The effective hole mass, effective electron mass and lattice parameter a shown here were calculated for 12 crystals of space group P3m1 with SIESTA 5.4.2 at the PBE+D3(BJ) level.

```
crystal     hole mass (mₑ)  electron mass (mₑ)   a (Å)
HgPbTeSe               0.6                0.10  4.6596
MgZn3Te2S2             0.3                0.14  4.1510
Zn2Cd2SeS3             0.4                0.14  3.9768
MgZn3Se2S2             0.4                0.16  3.9746
MgZn2CdS4              0.5                0.18  3.9513
Zn2SeS                 0.3                0.15  3.9219
Ga3InSe4               0.1                0.08  3.8562
Zn4SeS3                0.4                0.17  3.8451
Zn5CdS6                0.6                0.18  3.8360
Al4TeSe2S              0.3                0.65  3.7900
Ga2SeS                 0.3                0.17  3.7105
SiSnC2                 0.5                0.33  3.3386
```

A larger effective electron mass tends to come with a smaller lattice parameter a. Compare MgZn3Se2S2 and Ga3InSe4. With 0.16 mₑ, the effective electron mass of MgZn3Se2S2 is larger than the 0.08 mₑ of Ga3InSe4, yet its lattice parameter a, 3.9746 Å, is larger than 3.8562 Å. A further case is MgZn2CdS4 against Zn4SeS3. Although MgZn2CdS4 has the larger effective electron mass (0.18 mₑ versus 0.17 mₑ), its lattice parameter a is larger, at 3.9513 Å compared with 3.8451 Å for Zn4SeS3. These results do not establish that all of the crystals can be synthesized, and some exist only as calculated structures.